Log entry, films with (110) faces that contain antimony: minimum direct gap, ionisation energy and electron affinity

The table below lists the minimum direct gap, ionisation energy and electron affinity of 9 films with (110) faces that contain antimony, all calculated with HSE06 in VASP. Before these calculations, all structures had been relaxed with PBE.

```json
[
  {"crystal": "AlSb(110)", "crystal structure": "zinc blende", "film": "4.4 Å", "minimum direct gap (eV)": 2.2, "ionisation energy (eV)": 5.599, "electron affinity (eV)": 3.517},
  {"crystal": "In2SbN(110)", "crystal structure": "–", "film": "9 Å, N at the surface", "minimum direct gap (eV)": 0.2, "ionisation energy (eV)": 5.138, "electron affinity (eV)": 4.987},
  {"crystal": "GaSb(110)", "crystal structure": "zinc blende", "film": "8.8 Å", "minimum direct gap (eV)": 1.5, "ionisation energy (eV)": 4.922, "electron affinity (eV)": 3.771},
  {"crystal": "ZnSnSb2(110)", "crystal structure": "I-42d", "film": "6.8 Å", "minimum direct gap (eV)": 0.8, "ionisation energy (eV)": 4.912, "electron affinity (eV)": 4.586},
  {"crystal": "InSb(110)", "crystal structure": "zinc blende", "film": "14.1 Å", "minimum direct gap (eV)": 1.0, "ionisation energy (eV)": 4.898, "electron affinity (eV)": 3.933},
  {"crystal": "Al2SbP(110)", "crystal structure": "–", "film": "8 Å, Sb at the surface", "minimum direct gap (eV)": 1.1, "ionisation energy (eV)": 4.800, "electron affinity (eV)": 4.036},
  {"crystal": "In2SbP(110)", "crystal structure": "–", "film": "8 Å, Sb at the surface", "minimum direct gap (eV)": 1.3, "ionisation energy (eV)": 4.674, "electron affinity (eV)": 3.412},
  {"crystal": "Ga2BiSb(110)", "crystal structure": "I-42d", "film": "6.7 Å", "minimum direct gap (eV)": 0.6, "ionisation energy (eV)": 4.613, "electron affinity (eV)": 4.229},
  {"crystal": "Sr3Ca6BiSb2P3(110)", "crystal structure": "–", "film": "9 Å, Sb at the surface", "minimum direct gap (eV)": 1.3, "ionisation energy (eV)": 3.814, "electron affinity (eV)": 2.992}
]
```

No crystal in the table has an electron affinity above that of In2SbN(110) (4.987 eV) or below that of Sr3Ca6BiSb2P3(110) (2.992 eV). Crystals with a larger electron affinity tend to have a smaller minimum direct gap, though this is a tendency and not a strict rule.

Take AlSb(110) (electron affinity 3.517 eV, minimum direct gap 2.2 eV) and Sr3Ca6BiSb2P3(110) (electron affinity 2.992 eV, minimum direct gap 1.3 eV). The first has the larger electron affinity, but its minimum direct gap is larger, which goes against the trend. For the 3 entries that contain phosphorus, the mean electron affinity comes to 3.480 eV. For all other entries it is 4.170 eV.